# Minimum direct gaps of crystals of three elements

The table below lists minimum direct gaps for 7 crystals of three elements, calculated with HSE06 in the unnamed plane-wave code. These calculations start from structures relaxed earlier with r2SCAN. Unlike the other columns, the mean atomic mass is taken from the formula rather than calculated.

| crystal | structure | mean atomic mass (u) | minimum direct gap (eV) |
|---|---|---|---|
| Cd3TeS2 | P3m1 | 88.2 | 0.76 |
| LaBiO4 | C2/c | 68.6 | 2.47 |
| ZnCdO2 | R3m | 52.4 | 1.23 |
| Y3Sc4N7 | C2/m | 38.9 | 1.67 |
| HfTi3O8 | Immm | 37.5 | 3.73 |
| Be3HgO4 | I-42m | 36.5 | 3.36 |
| CaMoO4 | I4_1/a | 33.3 | 4.88 |

Crystals with a larger minimum direct gap tend to have a lower mean atomic mass, though not in every case. For LaBiO4 and ZnCdO2 the order is different: LaBiO4 has the larger minimum direct gap (2.47 eV versus 1.23 eV), while its mean atomic mass (68.6 u) is higher than that of ZnCdO2 (52.4 u). The minimum direct gap is largest for CaMoO4, with 4.88 eV, and smallest for Cd3TeS2, with 0.76 eV.